Gathered in the table are 9 films with (10-10) faces, together with their density of states near the Fermi level, work function and surface energy as calculated with GPAW using PBE.

```json
[
  {"crystal": "Lu(10-10)", "crystal structure": "hcp", "film": "18.2 Å", "DOS within 0.2 eV of the Fermi level (states/eV per atom)": 1.73, "work function (eV)": 3.468, "surface energy (J/m²)": 1.07},
  {"crystal": "FeSe(10-10)", "crystal structure": "NiAs type", "film": "9.9 Å", "DOS within 0.2 eV of the Fermi level (states/eV per atom)": 1.09, "work function (eV)": 5.031, "surface energy (J/m²)": 0.58},
  {"crystal": "YAlNi(10-10)", "crystal structure": "P-62m", "film": "6.0 Å", "DOS within 0.2 eV of the Fermi level (states/eV per atom)": 0.87, "work function (eV)": 2.916, "surface energy (J/m²)": 1.45},
  {"crystal": "PtPb(10-10)", "crystal structure": "NiAs type", "film": "7.6 Å", "DOS within 0.2 eV of the Fermi level (states/eV per atom)": 0.79, "work function (eV)": 4.016, "surface energy (J/m²)": 0.64},
  {"crystal": "AlNi(10-10)", "crystal structure": "R-3m", "film": "5.5 Å", "DOS within 0.2 eV of the Fermi level (states/eV per atom)": 0.74, "work function (eV)": 4.335, "surface energy (J/m²)": 1.63},
  {"crystal": "NiSb(10-10)", "crystal structure": "NiAs type", "film": "13.8 Å", "DOS within 0.2 eV of the Fermi level (states/eV per atom)": 0.64, "work function (eV)": 4.531, "surface energy (J/m²)": 0.78},
  {"crystal": "Zr2CO(10-10)", "crystal structure": "R-3m", "film": "5.7 Å", "DOS within 0.2 eV of the Fermi level (states/eV per atom)": 0.60, "work function (eV)": 3.814, "surface energy (J/m²)": 2.49},
  {"crystal": "Ta2NbC3(10-10)", "crystal structure": "P-3m1", "film": "11.0 Å", "DOS within 0.2 eV of the Fermi level (states/eV per atom)": 0.42, "work function (eV)": 4.200, "surface energy (J/m²)": 3.30},
  {"crystal": "ZrHf2CN2(10-10)", "crystal structure": "P-3m1", "film": "11.3 Å", "DOS within 0.2 eV of the Fermi level (states/eV per atom)": 0.28, "work function (eV)": 3.751, "surface energy (J/m²)": 2.69}
]
```

The highest density of states near the Fermi level in the set belongs to Lu(10-10) (1.73 states/eV per atom), and the lowest to ZrHf2CN2(10-10) (0.28 states/eV per atom). On the whole, the density of states near the Fermi level and the surface energy move in opposite directions: where the density of states near the Fermi level is higher, the surface energy is usually lower. A counterexample is provided by Lu(10-10), whose density of states near the Fermi level is higher than that of PtPb(10-10) (1.73 states/eV per atom against 0.79 states/eV per atom) while its surface energy is higher (1.07 J/m² against 0.64 J/m²). The 3 crystals that contain carbon have a mean density of states near the Fermi level of 0.43 states/eV per atom, compared with 0.98 states/eV per atom for the remainder.